Survey of effective hole mass, effective electron mass and minimum direct gap across crystals of space group Imm2

The table below gives the effective hole mass, effective electron mass and minimum direct gap of 12 crystals of space group Imm2, calculated with PBEsol in VASP.

| crystal | hole mass (mₑ) | electron mass (mₑ) | minimum direct gap (eV) |
|---|---|---|---|
| Al2GaIn2Sb5 | 0.059 | 0.03 | 0.31 |
| Cd5Te2Se2S | 0.134 | 0.05 | 0.42 |
| MgZnHgTe3 | 0.165 | 0.07 | 0.67 |
| AlIn2P3 | 0.223 | 0.11 | 1.29 |
| Mg2Hg3S5 | 0.274 | 0.11 | 0.69 |
| Mg2Zn2CdTe5 | 0.298 | 0.11 | 1.36 |
| LaSc3S6 | 0.542 | 0.60 | 0.92 |
| SrSc2HfO6 | 1.148 | 1.31 | 3.86 |
| BaSrCdO3 | 1.338 | 0.38 | 0.82 |
| HfSi2GeO8 | 1.545 | 0.38 | 2.77 |
| SrCaTi2O6 | 1.782 | 0.72 | 2.27 |
| Zn2SiH2O5 | 2.572 | 0.40 | 3.35 |

As a rule, though not without exceptions, the crystals with a larger effective hole mass are also those with a larger effective electron mass. Zn2SiH2O5 and SrSc2HfO6 illustrate an exception: the effective hole mass of Zn2SiH2O5 (2.572 mₑ) is larger than that of SrSc2HfO6 (1.148 mₑ), but the effective electron mass of Zn2SiH2O5 (0.40 mₑ) is smaller than that of SrSc2HfO6 (1.31 mₑ). Another exception is found in HfSi2GeO8 and LaSc3S6. Although HfSi2GeO8 has the larger effective hole mass, at 1.545 mₑ compared with 0.542 mₑ, its effective electron mass is smaller, being 0.38 mₑ against 0.60 mₑ for LaSc3S6. Of the crystals listed, SrSc2HfO6 has the largest effective electron mass, at 1.31 mₑ, and Al2GaIn2Sb5 the smallest effective electron mass, at 0.03 mₑ. Splitting the table, the 3 entries that contain strontium average 0.80 mₑ in effective electron mass, compared with 0.21 mₑ for the others.